### Electron mean free path at 300 K, basal-plane phonon-limited resistivity at 300 K and volume per atom of crystals of two elements from calculation

The electron mean free path at 300 K, basal-plane phonon-limited resistivity at 300 K and volume per atom in this table belong to 9 crystals of two elements and result from calculations with PBEsol in the unnamed plane-wave code.

\begin{tabular}{lrrr}
\hline
crystal & electron mean free path at 300 K (nm) & basal-plane phonon-limited resistivity at 300 K (μΩ cm) & volume per atom (Å³) \\
\hline
TaAl3 (P4/mmm) & 9.5 & 11 & 16.4 \\
Ta2Be (I4/mcm) & 3.6 & 44 & 14.5 \\
SrAg5 (P6/mmm) & 16.6 & 10 & 20.8 \\
AgAu (P4/mmm) & 42.1 & 2 & 16.8 \\
W7Mo (P-4m2) & 10.8 & 14 & 15.9 \\
Ta3Pd2 (I4/mmm) & 5.8 & 16 & 16.4 \\
Cu2Ag (I4/mmm) & 33.0 & 2 & 13.2 \\
AgPt2 (I4/mmm) & 6.3 & 13 & 15.5 \\
AuPt2 (I4/mmm) & 8.0 & 10 & 15.7 \\
\hline
\end{tabular}

Averaged over the 3 crystals that contain tantalum, the basal-plane phonon-limited resistivity at 300 K comes to 24 μΩ cm. The other crystals give a mean of 8 μΩ cm. The electron mean free path at 300 K and the basal-plane phonon-limited resistivity at 300 K mostly move in opposite directions: where the electron mean free path at 300 K is longer, the basal-plane phonon-limited resistivity at 300 K is usually lower. Compare W7Mo and AuPt2: the electron mean free path at 300 K is 10.8 nm for W7Mo and 8.0 nm for AuPt2, while the basal-plane phonon-limited resistivity at 300 K is 14 μΩ cm and 10 μΩ cm. So W7Mo has the longer electron mean free path at 300 K but a higher basal-plane phonon-limited resistivity at 300 K.